Films that contain nickel, computed work function, density of states near the Fermi level and net spin moment per atom

Below are work function, density of states near the Fermi level and net spin moment per atom of 6 films that contain nickel. The values come from revPBE calculations run in SIESTA. The crystal structures used here had been relaxed with PBE.

```
crystal         crystal structure                     film  work function (eV)  DOS within 0.2 eV of the Fermi level (states/eV per atom)  net moment per atom (μB)
Fe4Ni(001)                 I4/mmm                    7.1 Å                 3.1                                                        1.3                       2.4
Fe2CoNi(110)               P4/mmm                    4.1 Å                 4.4                                                        0.7                       2.1
FeNi3(111)                      –  10 Å, Ni at the surface                 4.6                                                        0.8                       1.2
Fe5Ni9Pd6(111)                  –  10 Å, Pd at the surface                 4.9                                                        0.8                       1.1
Ni3Au(10-10)                    –   9 Å, Au at the surface                 5.1                                                        1.6                       0.5
Ni3Pt(10-10)                    –   9 Å, Pt at the surface                 5.3                                                        1.7                       0.6
```

As a rule, the net spin moment per atom is smaller in crystals whose work function is larger. Ni3Pt(10-10) and Ni3Au(10-10) go against this tendency. Ni3Pt(10-10) has the larger work function (5.3 eV against 5.1 eV), yet its net spin moment per atom is larger: 0.6 μB against 0.5 μB. Net spin moment per atom ranges from 0.5 μB for Ni3Au(10-10) to 2.4 μB for Fe4Ni(001).